Crystals of space group P-3m1 and their calculated maximum atomic spin moments

The table below lists the maximum atomic spin moments of 6 crystals of space group P-3m1, as calculated with HSE06 in the unnamed plane-wave code. All structures entered the calculations in the form obtained from an earlier relaxation with PBE+D3(BJ). The mean atomic mass is given for reference. It is determined by the formula rather than by the calculations.

| crystal | mean atomic mass (u) | max. spin moment of an atom (μB) |
|---|---|---|
| ZrHf2VTe8 | 126.7 | 1.88 |
| VSnSe4 | 80.9 | 1.33 |
| V2Se3S | 61.8 | 1.13 |
| ZrVS4 | 45.1 | 1.11 |
| ZrHf2VS8 | 63.0 | 1.09 |
| VSnS4 | 49.6 | 1.08 |

The maximum atomic spin moment ranges from 1.08 μB for VSnS4 to 1.88 μB for ZrHf2VTe8. A general tendency may be observed here: the larger the maximum atomic spin moment, the higher, as a rule, the mean atomic mass. Consider, as a counterexample, V2Se3S and ZrHf2VS8. The maximum atomic spin moment is 1.13 μB for V2Se3S and 1.09 μB for ZrHf2VS8, whereas the mean atomic mass is 61.8 u and 63.0 u, so the mean atomic mass of V2Se3S is lower despite its larger maximum atomic spin moment.